**Calculated values of isotopically pure lattice thermal conductivity at 300 K, density and lattice parameter a across crystals with the half-Heusler structure**

For 10 crystals with the half-Heusler structure, the isotopically pure lattice thermal conductivity at 300 K, density and lattice parameter a were calculated with PET-MAD-S 1.6 using UPET, and the results are collected in the table below. The mean atomic mass column is taken from the formula rather than from the calculations.

| crystal | lattice thermal conductivity at 300 K, single isotopes (W/(m K)) | mean atomic mass (u) | density (g/cm³) | a (Å) |
|---|---|---|---|---|
| YNiBi | 6.53 | 119 | 8.81 | 6.4549 |
| HfNiSn | 18.32 | 119 | 10.59 | 6.0659 |
| YNiSb | 6.98 | 90 | 7.06 | 6.3269 |
| ZrNiSn | 15.19 | 90 | 7.80 | 6.1145 |
| TiCoSb | 25.94 | 76 | 7.60 | 5.8460 |
| VFeSb | 17.79 | 76 | 7.98 | 5.7504 |
| LiZnSb | 5.63 | 65 | 5.08 | 6.3313 |
| LiZnAs | 6.61 | 49 | 4.76 | 5.9027 |
| LiZnP | 9.76 | 34 | 3.69 | 5.7097 |
| LiZnN | 19.01 | 29 | 4.96 | 4.8715 |

On the whole, the mean atomic mass tends to rise with the lattice parameter a. LiZnSb and HfNiSn go against this tendency. LiZnSb has the larger lattice parameter a (6.3313 Å against 6.0659 Å), yet its mean atomic mass is lower (65 u against 119 u). Another such case is LiZnAs. Its lattice parameter a is larger than that of VFeSb (5.9027 Å and 5.7504 Å respectively), yet its mean atomic mass is lower (49 u as opposed to 76 u). In the series LiZnN 4.8715 Å, LiZnP 5.7097 Å, LiZnAs 5.9027 Å, LiZnSb 6.3313 Å, where only one element changes down a group, the lattice parameter a rises at every step.